## Computed minimum direct gaps for a set of crystals that contain chlorine

For 18 crystals that contain chlorine, the minimum direct gaps were computed with G0W0@PBE using ABINIT, and the results are collected in the following table. These calculations start from structures relaxed with a different method, PBE+D3(BJ). The column of mean atomic mass is given for reference and follows from the formula alone.

| crystal | mean atomic mass (u) | minimum direct gap (eV) |
|---|---|---|
| MgCl2 (CdI2 type) | 31.7 | 8.2 |
| TiZnCl2O2 (Pmm2) | 36.0 | 4.5 |
| InAuCl4 (C2/m) | 75.6 | 2.5 |
| ZnCl2 (P4_2/nmc) | 45.4 | 6.1 |
| AuBiCl4 (Cmmm) | 91.3 | 1.9 |
| Ti2BrN2Cl (Pmm2) | 39.9 | 1.5 |
| AlAuCl4 (C2/m) | 61.0 | 3.7 |
| MgCl2 (fluorite) | 31.7 | 6.0 |
| MgCl2 (Pmma) | 31.7 | 7.1 |
| MgHgCl4 (P-4m2) | 61.1 | 4.3 |
| CaTiCl2O2 (Pmm2) | 31.8 | 4.3 |
| MgZnCl4 (P2/m) | 38.6 | 6.5 |
| NaInCl4 (P3m1) | 46.6 | 1.2 |
| InCuCl4 (P2/m) | 53.4 | 1.7 |
| Na2CuBr2Cl (P3m1) | 50.8 | 3.0 |
| ZrPCl (P3m1) | 52.5 | 2.5 |
| MgCl2 (P-4m2) | 31.7 | 7.9 |
| BiClO (P4/nmm) | 86.8 | 3.8 |

The smallest minimum direct gap was calculated for NaInCl4, 1.2 eV, whereas MgCl2 (CdI2 type) reaches the largest minimum direct gap in the set, 8.2 eV. In general, the minimum direct gap is smaller where the mean atomic mass is higher.

This does not hold for MgHgCl4 compared with Ti2BrN2Cl. With a higher mean atomic mass, 61.1 u versus 39.9 u, MgHgCl4 nonetheless has a larger minimum direct gap, 4.3 eV versus 1.5 eV. A comparison of CaTiCl2O2 and MgCl2 (P-4m2) shows that a similar mean atomic mass (31.8 u, 31.7 u) does not imply a similar minimum direct gap (4.3 eV, 7.9 eV). The 6 crystals that contain magnesium have a mean minimum direct gap of 6.7 eV, against 3.1 eV for the rest.